### Table: density and volume per atom of crystals that contain phosphorus

The following table covers 10 crystals that contain phosphorus. It shows their calculated density and volume per atom, obtained with PBE+D4 in VASP 6.6.1. Keep in mind that the mean atomic mass is fixed by the formula. It is not an outcome of the calculations.

| crystal | density (g/cm³) | mean atomic mass (u) | volume per atom (Å³) |
|---|---|---|---|
| In2AsP (P-4m2) | 5.16 | 83.88 | 26.991 |
| In8AsP7 (R3) | 5.34 | 75.64 | 23.505 |
| AlIn3P4 (P-43m) | 4.27 | 61.92 | 24.051 |
| GaInP2 (P-4m2) | 4.51 | 61.62 | 22.677 |
| Ga2AsP (P-4m2) | 4.78 | 61.34 | 21.323 |
| AlIn2P3 (P3m1) | 4.09 | 58.26 | 23.662 |
| GaP (zinc blende) | 4.17 | 50.35 | 20.038 |
| InBP2 (P-4m2) | 4.45 | 46.89 | 17.506 |
| AlGa2P3 (P3m1) | 3.57 | 43.23 | 20.114 |
| AlBP2 (P-3m1) | 2.92 | 24.93 | 14.201 |

For the density, the two ends of the range are In8AsP7 and AlBP2. In8AsP7 sits at the top with 5.34 g/cm³, and AlBP2 sits at the bottom with 2.92 g/cm³. Most crystals with a higher mean atomic mass also have a higher density. This is a tendency, not a strict rule. The tendency does not hold everywhere. Take AlIn3P4 and Ga2AsP. The mean atomic mass of AlIn3P4 is 61.92 u and that of Ga2AsP is 61.34 u, so AlIn3P4 has the higher mean atomic mass. Even so, the density of AlIn3P4 is lower than that of Ga2AsP, 4.27 g/cm³ compared with 4.78 g/cm³. The atoms of AlIn3P4 are heavier than those of Ga2AsP, yet AlIn3P4 is the less dense of the two. The reason is that they take up more room, 24.051 Å³ per atom against 21.323 Å³. Density is the mean atomic mass divided by the volume per atom, so the extra room more than makes up for the heavier atoms.